The following table gives the work function and density of states near the Fermi level for 10 films with (100) faces. These values come from PBE calculations carried out in CP2K. The calculations start from structures previously relaxed with PBEsol.

```
crystal,crystal structure,film,work function (eV),DOS within 0.2 eV of the Fermi level (states/eV per atom)
TlCu2Te2(100),I4/mmm,3.9 Å,4.897,0.469
CaSb2(100),Cmcm,9.1 Å,3.634,0.426
CdCoAs(100),P4/nmm,8.0 Å,4.278,0.597
Ca2Pd2Ge(100),Fdd2,9.9 Å,3.457,0.649
CaCO(100),I4mm,3.6 Å,3.014,0.312
IrRu3(100),Imm2,8.1 Å,4.608,1.488
Ti3TaAl6Ni2(100),P2/m,6.7 Å,4.644,0.791
TiVGe2(100),Imm2,4.8 Å,3.894,0.894
Cu2AuSn(100),Ama2,8.7 Å,4.520,0.262
NaPd3(100),I4/mmm,3.9 Å,3.355,1.030
```

IrRu3(100) has the highest density of states near the Fermi level in the table, and Cu2AuSn(100) has the lowest density of states near the Fermi level. No systematic trend connects the density of states near the Fermi level with the work function in the table.